Calculated values of degree of spin polarisation near the Fermi level and maximum atomic spin moment for 6 crystals of three elements follow. Method: r2SCAN+D3(BJ)-ATM, program: the unnamed code. The calculations used structures previously relaxed with PBE. Unlike the other columns, mean atomic mass follows directly from the formula.

| crystal | structure | mean atomic mass (u) | degree of spin polarisation (%) | max. spin moment of an atom (μB) |
|---|---|---|---|---|
| TaVSe5 | Pm | 89.54 | 42 | 1.3 |
| VNCl | Cmmm | 33.47 | 40 | 1.0 |
| NbV2O6 | P-3m1 | 32.31 | 100 | 1.3 |
| Ti2NbO6 | P-3m1 | 31.63 | 100 | 0.3 |
| TiVO4 | I-4m2 | 27.13 | 100 | 0.9 |
| TiVO4 | Imm2 | 27.13 | 100 | 0.8 |

Crystals with a higher mean atomic mass mostly have a larger maximum atomic spin moment as well. Compare Ti2NbO6 with TiVO4 (I-4m2): mean atomic mass 31.63 u and 27.13 u, maximum atomic spin moment 0.3 μB and 0.9 μB. Here the higher mean atomic mass comes with the smaller maximum atomic spin moment. Mean maximum atomic spin moment: 0.7 μB for the 3 entries that contain titanium, 1.2 μB for the rest.